## Density of states near the Fermi level, degree of spin polarisation near the Fermi level and maximum atomic spin moment of crystals of four elements

For 7 crystals of four elements, the table reports the density of states near the Fermi level, degree of spin polarisation near the Fermi level and maximum atomic spin moment. These are calculated values: VASP 6.6.1 was used with SCAN throughout. The calculations use structures that had first been relaxed with LDA. The mean atomic mass needs no calculation. It is given by the formula of each crystal.

| crystal | structure | DOS within 0.2 eV of the Fermi level (states/eV per atom) | mean atomic mass (u) | degree of spin polarisation (%) | max. spin moment of an atom (μB) |
|---|---|---|---|---|---|
| Mn6ZnAgN2 | P4/mmm | 0.6 | 53.1 | 6.79 | 3.40 |
| Mn6ZnAuN2 | P4/mmm | 0.5 | 62.0 | 12.36 | 3.37 |
| MnCdSb2S2 | Pm | 0.4 | 79.2 | 12.63 | 3.05 |
| Fe2CoNiB2 | Fmm2 | 0.5 | 41.8 | 41.25 | 2.24 |
| CaRu2PbO6 | I-42m | 0.5 | 54.5 | 50.87 | 1.23 |
| FeCoNi4Pt2 | Pmmm | 0.8 | 92.5 | 61.23 | 3.25 |
| La2AlFeO6 | P4/mmm | 0.2 | 45.7 | 100.00 | 0.86 |

The highest degree of spin polarisation near the Fermi level in the table belongs to La2AlFeO6, at 100.00 %. The lowest belongs to Mn6ZnAgN2, at 6.79 %. As a general tendency, the degree of spin polarisation near the Fermi level is lower where the maximum atomic spin moment is larger. FeCoNi4Pt2 and Fe2CoNiB2 go against this tendency. The maximum atomic spin moment of FeCoNi4Pt2 (3.25 μB) is larger than that of Fe2CoNiB2 (2.24 μB), yet its degree of spin polarisation near the Fermi level (61.23 %) is higher than the degree of spin polarisation near the Fermi level of Fe2CoNiB2 (41.25 %). For the 3 crystals in the table that contain manganese, the degree of spin polarisation near the Fermi level averages 10.59 %, while the remaining crystals average 63.34 %.